This data set holds 9 crystals of three elements with their density of states at the Fermi level and formation energy, all calculated with LDA using the unnamed plane-wave code.

\begin{tabular}{lrr}
\hline
crystal & DOS at the Fermi level (states/eV per atom) & formation energy (eV/atom) \\
\hline
Zn6As3P (R-3m) & 0.2 & 0.060 \\
ZnFeTe2 (R3m) & 1.4 & 0.070 \\
ZrTiN2 (P4/mmm) & 0.4 & -2.065 \\
LiAuSb (P4/nmm) & 0.5 & -0.200 \\
GaAuSb (P4/nmm) & 0.5 & 0.072 \\
TiInN2 (P4/mmm) & 0.4 & -0.731 \\
WSiGe (I4mm) & 0.1 & -0.212 \\
Fe7CuC2 (P4/mmm) & 0.5 & 0.150 \\
Nb2GeC (P3m1) & 0.8 & 0.210 \\
\hline
\end{tabular}

At the two ends of the range of density of states at the Fermi level stood ZnFeTe2 with 1.4 states/eV per atom and WSiGe with 0.1 states/eV per atom. Where the density of states at the Fermi level was higher, the formation energy was mostly higher too.

ZnFeTe2 and Fe7CuC2 did not fit this. The density of states at the Fermi level of ZnFeTe2 was higher (1.4 states/eV per atom against 0.5 states/eV per atom), but its formation energy, 0.070 eV/atom, was lower than the 0.150 eV/atom of Fe7CuC2. Another exception was found for ZrTiN2, which had a higher density of states at the Fermi level than WSiGe (0.4 states/eV per atom and 0.1 states/eV per atom) but a formation energy that was lower (-2.065 eV/atom and -0.212 eV/atom).